Sheets that contain tungsten: layer spacing and energy above the bulk

Below, 11 sheets that contain tungsten are listed together with their layer spacing and energy above the bulk. All values were obtained from calculations with PET-OMAD-S+D3(BJ) in UPET.

| crystal | form | layer spacing (Å) | energy above the bulk (J/m²) |
|---|---|---|---|
| Cu2WS4 | 2 layers | 4.80 | 0.615 |
| WO2 | 2 layers | 5.08 | 0.654 |
| W2MoS6 | 2 layers | 5.85 | 0.938 |
| W2Mo2SeS7 | 2 layers | 5.90 | 0.925 |
| WSeS | 5 layers | 6.02 | 0.964 |
| WMo2Se4S2 | 2 layers | 6.09 | 0.895 |
| W2MoTeS5 | 2 layers | 6.13 | 0.901 |
| WSe2 | 4 layers | 6.24 | 0.959 |
| WPBr | 2 layers | 6.26 | 1.055 |
| WTeS | 5 layers | 6.32 | 0.959 |
| WTeSe | 3 layers | 6.47 | 1.067 |

As a rule, crystals whose energy above the bulk is higher also have a larger layer spacing. One departure is seen for W2MoS6, whose energy above the bulk of 0.938 J/m² is higher than the 0.895 J/m² of WMo2Se4S2, while its layer spacing of 5.85 Å is smaller than the 6.09 Å of WMo2Se4S2. With 1.067 J/m², the energy above the bulk of WTeSe is the highest in the table. That of Cu2WS4, 0.615 J/m², is the lowest.